The table lists the band gaps of 7 crystals of space group Cmm2, calculated with GLLB-SC in GPAW. The geometries had been relaxed with a different method, r2SCAN, prior to these calculations. Unlike the other columns, the mean atomic mass was obtained from the formula alone.

| crystal | mean atomic mass (u) | band gap (eV) |
|---|---|---|
| Mg3Zn3Cd2S8 | 46.9 | 3.93 |
| Mg3Zn3Cd2Se8 | 70.4 | 2.80 |
| NbCu3Se2S2 | 63.2 | 2.45 |
| Mg3Zn3Cd2Te8 | 94.7 | 2.45 |
| Zn2BeCdTe2Se2 | 83.2 | 2.10 |
| Zn3CdTe2Se2 | 90.2 | 1.42 |
| Zn2CdHgTe2Se2 | 107.1 | 0.60 |

The largest band gap was found for Mg3Zn3Cd2S8, at 3.93 eV. The smallest band gap belonged to Zn2CdHgTe2Se2, at 0.60 eV. Mean atomic mass and band gap tended to move in opposite directions: where the mean atomic mass was higher, the band gap was mostly smaller.

One exception was Mg3Zn3Cd2Te8: its mean atomic mass was higher than that of Zn2BeCdTe2Se2 (94.7 u against 83.2 u), yet its band gap was larger (2.45 eV against 2.10 eV). The mean band gap was 1.64 eV for the 4 crystals that contain tellurium, and 3.06 eV for the rest.